Crystals that contain gallium: Fermi velocities

The rows hold 10 crystals that contain gallium. Their Fermi velocities are calculated values, obtained with optB88-vdW in VASP. The mean atomic masses need no calculation. The formulas fix them.

| crystal | structure | mean atomic mass (u) | mean Fermi velocity (×10⁵ m/s) |
|---|---|---|---|
| AlGaCo2 | Heusler | 53.64 | 2.717 |
| MnGaFeCo | F-43m | 59.86 | 1.071 |
| ScGaAs2 | R-3m | 66.13 | 4.734 |
| Ga2SbN | P3m1 | 68.80 | 4.688 |
| ScGaSb2 | R-3m | 89.55 | 5.602 |
| LuGa3 | Cu3Au type | 96.03 | 8.130 |
| ZnGa2Pt | P-3m1 | 99.98 | 8.264 |
| Ga2Pt | antifluorite | 111.51 | 9.245 |
| Ga2Au | antifluorite | 112.14 | 11.076 |
| GaIr | R-3m | 130.97 | 5.922 |

Sort the rows by mean atomic mass, and the Fermi velocity mostly rises along with it. GaIr and ZnGa2Pt go against this. GaIr has the higher mean atomic mass (130.97 u against 99.98 u) but the lower Fermi velocity (5.922 ×10⁵ m/s against 8.264 ×10⁵ m/s).